Computed Fermi velocity, net spin moment per atom and degree of spin polarisation near the Fermi level of selected crystals that contain phosphorus

For 10 crystals that contain phosphorus, the Fermi velocity, net spin moment per atom and degree of spin polarisation near the Fermi level were calculated with VASP at the r2SCAN level. The results are given in the table. The geometries used were obtained from a preceding relaxation with PBEsol. The mean atomic mass was determined from the formula of each crystal, not from the calculations.

```
crystal         mean Fermi velocity (×10⁵ m/s)  net moment per atom (μB)  mean atomic mass (u)  degree of spin polarisation (%)
Mn2PCl (R-3m)                              3.2                       1.6                    44                               31
Ni2PCl (P3m1)                              1.5                       0.2                    46                               68
MgVPBr (Pmm2)                              3.4                       0.7                    47                               96
MnCrAsP (P3m1)                             3.9                       1.3                    53                               13
MnMoP2 (P-3m1)                             4.2                       0.5                    53                                1
Mn2AsP (P-6m2)                             4.1                       1.4                    54                               34
Mn2PBr (R-3m)                              3.6                       1.6                    55                               24
MnCrSbP (P3m1)                             4.5                       1.4                    65                               16
Mn2PI (R-3m)                               3.3                       1.6                    67                               32
MnCrBiP (P3m1)                             3.5                       1.4                    87                               26
```

The Fermi velocity ranges from 1.5 ×10⁵ m/s for Ni2PCl to 4.5 ×10⁵ m/s for MnCrSbP. Crystals with a higher degree of spin polarisation near the Fermi level tend to have a lower Fermi velocity. Not every pair fits. For Mn2AsP the degree of spin polarisation near the Fermi level is 34 % and the Fermi velocity is 4.1 ×10⁵ m/s. For MnCrBiP they are 26 % and 3.5 ×10⁵ m/s. The Fermi velocity of Mn2AsP is higher, although its degree of spin polarisation near the Fermi level is higher. An exception is likewise recorded for MgVPBr relative to Mn2PCl. The higher degree of spin polarisation near the Fermi level belongs to MgVPBr, at 96 % against 31 %, yet a Fermi velocity of 3.4 ×10⁵ m/s is obtained for MgVPBr, which is higher than the 3.2 ×10⁵ m/s of Mn2PCl. The series Mn2PCl 3.2 ×10⁵ m/s, Mn2PBr 3.6 ×10⁵ m/s, Mn2PI 3.3 ×10⁵ m/s, where one element is successively replaced by the one below it in the same group, shows no steady trend in the Fermi velocity.

The possibility of making all of these crystals is not shown by these calculations, and some of the crystals exist only on paper.